For this part of the report, 12 sheets that contain tin were calculated with PBE+D3(BJ) in GPAW 26.7.0, and their minimum direct gap and energy above the bulk are given in the table.

| crystal | form | minimum direct gap (eV) | energy above the bulk (J/m²) |
|---|---|---|---|
| HfSn3S8 | 2 layers | 1.3 | 0.34 |
| TiSn2S6 | 2 layers | 0.9 | 0.36 |
| Ti2Sn3S10 | single layer | 0.9 | 0.37 |
| ZrSn2Se6 | single layer | 0.8 | 0.37 |
| Hf2SnSe3S3 | 2 layers | 0.9 | 0.38 |
| BeSnS2 | single layer | 2.9 | 0.40 |
| ZrTi2SnS8 | 2 layers | 0.5 | 0.43 |
| ZnSn3O4 | 2 layers | 1.6 | 0.46 |
| ZnSn5O6 | 2 layers | 1.5 | 0.49 |
| Pt3SnS8 | 2 layers | 1.2 | 0.51 |
| PtSnSe3S | 4 layers | 0.6 | 0.53 |
| CdSn3O4 | 2 layers | 0.7 | 0.68 |

CdSn3O4 had the highest energy above the bulk of all the crystals, 0.68 J/m², whereas the energy above the bulk of HfSn3S8 was the lowest, 0.34 J/m². Across the table, the minimum direct gap did not follow the energy above the bulk in any clear way. The 3 crystals that contain oxygen had a mean energy above the bulk of 0.54 J/m², while the mean for the remaining crystals was 0.41 J/m².